## Computed maximum atomic spin moment and maximum shift of a host atom of point defects in crystals that contain chromium

This table holds maximum atomic spin moment and maximum shift of a host atom of 18 point defects in crystals that contain chromium. None of it is measured. I calculated everything with r2SCAN in VASP.

```
crystal     crystal structure                                      defect  max. spin moment of an atom (μB)  max. shift of a host atom (Å)
NaCrS2                   R-3m                 S vacancy, cell of 27 atoms                             3.104                          0.042
Cr2NiO4                spinel         Cr-on-Ni antisite, cell of 28 atoms                             3.318                          0.042
CsRbKCrF6               F-43m         Cs-on-Rb antisite, cell of 40 atoms                             2.846                          0.043
MgCr2O4                spinel         Mg-on-Cr antisite, cell of 28 atoms                             2.877                          0.084
NaCrO2                   R-3m                Na vacancy, cell of 27 atoms                             2.855                          0.085
Ti3CrN4                P4/mmm                Cr vacancy, cell of 31 atoms                             2.483                          0.099
ZnCr2Se4               spinel                Cr vacancy, cell of 27 atoms                             3.125                          0.102
CrCuS2                    R3m         Cu-on-Cr antisite, cell of 28 atoms                             3.020                          0.168
Cr4AlCuSe8              F-43m                Cr vacancy, cell of 27 atoms                             3.141                          0.186
CrSi2                  P6_222                Si vacancy, cell of 26 atoms                             1.025                          0.198
CrGaO3                    R3c                Cr vacancy, cell of 39 atoms                             2.891                          0.204
CrFeO3                    R-3                Cr vacancy, cell of 39 atoms                             4.028                          0.211
Cr2CoO4                spinel                Cr vacancy, cell of 27 atoms                             2.826                          0.225
Cr2CdSe4               spinel         Cd-on-Cr antisite, cell of 28 atoms                             3.169                          0.231
CrO2                 P4_2/mnm                 O vacancy, cell of 23 atoms                             2.498                          0.297
CrSiTe3                     –  Cr-on-Si antisite, sheet, cell of 30 atoms                             3.327                          0.445
ZnCr2O4              I4_1/amd            O interstitial, cell of 29 atoms                             2.834                          0.683
CaCrF4                 I4/mcm                Cr vacancy, cell of 23 atoms                             3.747                          0.937
```

Compare the Cr vacancy in Cr2CoO4 and the O interstitial in ZnCr2O4: maximum atomic spin moment 2.826 μB and 2.834 μB, nearly equal. Maximum shift of a host atom 0.225 Å and 0.683 Å, clearly apart. The maximum shift of a host atom does not track the maximum atomic spin moment here, as far as I can see.